Calculations with r2SCAN+rVV10 in the unnamed plane-wave code give the density of states near the Fermi level, net spin moment per atom and degree of spin polarisation near the Fermi level shown here. The set holds 13 crystals of three elements. Structure relaxation was done separately, with PBEsol. The calculations do not give the mean atomic mass. It follows directly from the formula.

```
crystal	structure	mean atomic mass (u)	DOS within 0.2 eV of the Fermi level (states/eV per atom)	net moment per atom (μB)	degree of spin polarisation (%)
VBiSe4	Cmmm	96.0	0.6	0.11	35
CrReSe6	P4/m	89.0	0.6	0.21	1
Co4Si3Ge	Pm	49.1	0.3	0.23	1
CoAgMo6	Pm-3	92.8	0.8	0.30	14
Ti2CrN3	Immm	31.6	0.3	0.32	18
CoPdSi	Amm2	64.5	0.4	0.34	48
AlCoCu2	R-3m	53.3	0.5	0.45	36
Co3Cu3Sn2	R3m	75.6	0.5	0.57	46
AlCoNi2	R-3m	50.8	0.8	0.66	58
CoNiRu	P2_1/m	72.9	1.0	0.90	12
LaMnAs	P4/nmm	89.6	0.7	0.95	73
Co2Ni2Cu	R-3m	59.8	0.9	1.01	70
MnFe4Co5	P2/m	57.3	0.9	2.20	59
```

In most cases, the degree of spin polarisation near the Fermi level is higher when the net spin moment per atom is larger. This is a tendency, not a law. CoNiRu goes against this. Its net spin moment per atom is larger than that of CoPdSi, 0.90 μB against 0.34 μB. Yet its degree of spin polarisation near the Fermi level is lower: 12 % against 48 %. Look also at Co4Si3Ge and VBiSe4. With 0.23 μB, Co4Si3Ge has the larger net spin moment per atom of the two, while VBiSe4 has 0.11 μB. In degree of spin polarisation near the Fermi level, though, Co4Si3Ge comes out lower, with 1 % against 35 % for VBiSe4. At the top of the range is MnFe4Co5, with the largest net spin moment per atom: 2.20 μB. At the bottom is VBiSe4, with 0.11 μB.